Calculated band gap and Debye temperature of crystals that contain cadmium

Listed are 6 crystals that contain cadmium together with their band gap and Debye temperature. The values were calculated in VASP with PBEsol.

```
crystal             band gap (eV)  elastic Debye temperature (K)
CdPt3 (Cu3Au type)          0.000                         249.03
Mg2ZnCdTe4 (Cm)             1.379                         179.28
K2ZnCdP2 (P-6m2)            0.226                         296.79
CdAg2SiS4 (I-42m)           0.947                         238.41
Ti2Cd (I4/mmm)              0.000                         306.48
MgCd3Te4 (P-4m2)            1.016                         164.16
```

Taken as a whole, the data suggest that a higher Debye temperature is usually accompanied by a smaller band gap. The tendency does not hold for Mg2ZnCdTe4 and MgCd3Te4. With a Debye temperature of 179.28 K, Mg2ZnCdTe4 exceeds MgCd3Te4 (164.16 K) in this respect, but its band gap of 1.379 eV is larger than that of MgCd3Te4, which is 1.016 eV.